## Volume per atom and maximum atomic spin moment for crystals that contain silver

The volume per atom and maximum atomic spin moment below were calculated for 12 crystals that contain silver with PBE, using VASP 6.6.1.

```
crystal            volume per atom (Å³)  max. spin moment of an atom (μB)
VIn2AgP7 (P2_1/m)                  20.9                              2.27
Co3Ag3Sn2 (Pmm2)                   16.4                              1.55
CrAgWS4 (P2/m)                     20.5                              2.25
Li8MnAg4 (Fmm2)                    16.9                              3.82
Ti5V2Ag21 (P-3m1)                  17.8                              2.65
NiAg (P4/mmm)                      14.2                              0.30
Ca3MnAg5 (R-3)                     23.0                              4.01
Co5NiAg6 (P3m1)                    14.5                              1.86
ZrCrAgSe4 (P2/m)                   23.6                              2.93
CoAg (Pmmn)                        14.6                              1.79
CoAg (Pmma)                        14.6                              1.80
CaYCuAgO5 (P4mm)                   13.6                              0.10
```

Of all entries, ZrCrAgSe4 has the largest volume per atom (23.6 Å³) and CaYCuAgO5 the smallest (13.6 Å³). By and large, the crystals with the larger maximum atomic spin moment are also those with the larger volume per atom.

Li8MnAg4 and VIn2AgP7 break the pattern. The maximum atomic spin moment of Li8MnAg4 is larger (3.82 μB against 2.27 μB), but its volume per atom is smaller (16.9 Å³ against 20.9 Å³). The 4 crystals that contain cobalt have a mean volume per atom of 15.0 Å³. The others average 18.8 Å³.